### Screening of crystals of space group I-4 that contain selenium: volume per atom, density and effective hole mass

The table below lists the volume per atom, density and effective hole mass of 12 crystals of space group I-4 that contain selenium, calculated with r2SCAN in VASP 6.6.1.

```json
[
  {"crystal": "Ga2HgSe4", "volume per atom (Å³)": 26.2, "density (g/cm³)": 5.9, "hole mass (mₑ)": 0.29},
  {"crystal": "ZnCuAgSiSe4", "volume per atom (Å³)": 22.6, "density (g/cm³)": 5.3, "hole mass (mₑ)": 0.30},
  {"crystal": "GaInCdSe4", "volume per atom (Å³)": 27.4, "density (g/cm³)": 5.3, "hole mass (mₑ)": 0.34},
  {"crystal": "AlGaCu2Se4", "volume per atom (Å³)": 21.7, "density (g/cm³)": 5.2, "hole mass (mₑ)": 0.35},
  {"crystal": "MgAg2SnSe4", "volume per atom (Å³)": 27.4, "density (g/cm³)": 5.1, "hole mass (mₑ)": 0.31},
  {"crystal": "MgAg2GeSe4", "volume per atom (Å³)": 25.8, "density (g/cm³)": 5.1, "hole mass (mₑ)": 0.38},
  {"crystal": "MgCu2GeSe4", "volume per atom (Å³)": 22.6, "density (g/cm³)": 5.0, "hole mass (mₑ)": 0.30},
  {"crystal": "LiGa2CuSe4", "volume per atom (Å³)": 22.4, "density (g/cm³)": 4.9, "hole mass (mₑ)": 0.47},
  {"crystal": "ZrSnSe4", "volume per atom (Å³)": 32.9, "density (g/cm³)": 4.4, "hole mass (mₑ)": 0.88},
  {"crystal": "CaMgInAgSe4", "volume per atom (Å³)": 29.2, "density (g/cm³)": 4.3, "hole mass (mₑ)": 0.74},
  {"crystal": "Li2AlInSe4", "volume per atom (Å³)": 24.7, "density (g/cm³)": 4.0, "hole mass (mₑ)": 0.58},
  {"crystal": "Al4SeC2S", "volume per atom (Å³)": 15.8, "density (g/cm³)": 3.2, "hole mass (mₑ)": 0.46}
]
```

In the majority of cases, the crystals of higher density are those of smaller effective hole mass. AlGaCu2Se4 and MgCu2GeSe4 go against this tendency. AlGaCu2Se4 has the higher density of the two (5.2 g/cm³ against 5.0 g/cm³). Yet its effective hole mass is larger: 0.35 mₑ against 0.30 mₑ. Another departure is seen for ZrSnSe4 relative to Al4SeC2S, where a higher density of 4.4 g/cm³, against 3.2 g/cm³, is accompanied by an effective hole mass that is larger (0.88 mₑ as opposed to 0.46 mₑ for Al4SeC2S). ZrSnSe4 shows the largest effective hole mass in the set, 0.88 mₑ, while the smallest effective hole mass, 0.29 mₑ, is found for Ga2HgSe4.